## Computed work function, mean nearest-neighbour distance and surface energy for films with (10-10) faces

The values in the table below are the work function, mean nearest-neighbour distance and surface energy of 15 films with (10-10) faces, calculated with PBE using the unnamed plane-wave code.

```
crystal              crystal structure    film  work function (eV)  mean nearest-neighbour distance (Å)  surface energy (J/m²)
CoPdO2(10-10)                     R-3m   5.0 Å               5.682                               1.8730                    1.4
Pd(10-10)                          hcp   4.8 Å               5.237                               2.7032                    1.3
NiMoP2(10-10)                 P6_3/mmc   5.8 Å               4.825                               2.2996                    1.6
Ru(10-10)                          hcp   7.0 Å               4.799                               2.6239                    3.0
ReB2(10-10)                   P6_3/mmc  10.1 Å               4.752                               1.9216                    3.2
NbMoAs2(10-10)                   P-3m1   8.6 Å               4.535                               2.5102                    1.4
PtSb2(10-10)                     P-3m1   6.9 Å               4.486                               2.6412                    0.6
NbReSi(10-10)                    P-62m   6.0 Å               4.437                               2.5315                    2.7
Ta2NbC3(10-10)                   P-3m1  11.0 Å               4.208                               2.1250                    3.3
PtBi2(10-10)                      P31m  11.6 Å               3.971                               2.7612                    0.6
ZrTi2C3(10-10)                   P-3m1  11.0 Å               3.939                               2.1093                    3.8
HfN(10-10)                   NiAs type   8.2 Å               3.783                               2.2218                    2.0
NbC(10-10)                   NiAs type  21.6 Å               3.531                               2.2196                    2.5
Zr3HfNb2C3N3(10-10)               P31m   9.5 Å               3.510                               2.1595                    2.8
Ba4CdHgSn2(10-10)                 R-3m   8.7 Å               2.754                               3.5177                    0.5
```

The mean nearest-neighbour distance tends to move opposite to the surface energy, in the sense that crystals whose surface energy is higher mostly have a smaller mean nearest-neighbour distance. Not every pair fits, though. Ru(10-10) has a surface energy of 3.0 J/m² and CoPdO2(10-10) one of 1.4 J/m², so Ru(10-10) is the one with the higher surface energy, and still its mean nearest-neighbour distance of 2.6239 Å is larger than the 1.8730 Å of CoPdO2(10-10). The surface energy ranges from 0.5 J/m² for Ba4CdHgSn2(10-10) up to 3.8 J/m² for ZrTi2C3(10-10). The mean surface energy is 3.1 J/m² for the 4 crystals that contain carbon and 1.7 J/m² for all the others.